We calculated the formation energy and effective electron mass for 9 crystals of space group P3m1 that contain sulfur, using r2SCAN+D3(BJ) in VASP, and collected the results in the table that follows. The mean atomic mass is just the formula worked out, not something the calculations produce.

```
crystal     mean atomic mass (u)  formation energy (eV/atom)  electron mass (mₑ)
In4TeSeS2                  91.25                       -0.62                 0.1
Sn5Se7S3                   82.84                       -0.47                 0.4
Ga2In2Se3S                 79.76                       -0.66                 0.2
GeSnSe3S                   76.72                       -0.32                 0.4
MgCd5Se3S3                 76.62                       -0.90                 0.2
Ga4TeSeS2                  68.70                       -0.63                 0.2
Ga8Se5S3                   65.55                       -0.72                 0.2
TiSnSeS3                   56.95                       -0.99                 0.8
Al4TeSe2S                  53.19                       -0.73                 0.5
```

If you run down the column, GeSnSe3S has the highest formation energy at -0.32 eV/atom, and TiSnSeS3 has the lowest at -0.99 eV/atom. Looking across the table, a higher formation energy tends to come with a higher mean atomic mass. Compare GeSnSe3S with In4TeSeS2. The formation energy is higher for GeSnSe3S (-0.32 eV/atom against -0.62 eV/atom), but the mean atomic mass of GeSnSe3S is lower (76.72 u against 91.25 u). In4TeSeS2 and Ga4TeSeS2 have nearly the same formation energy, -0.62 eV/atom and -0.63 eV/atom, yet their mean atomic masses are clearly apart, at 91.25 u and 68.70 u.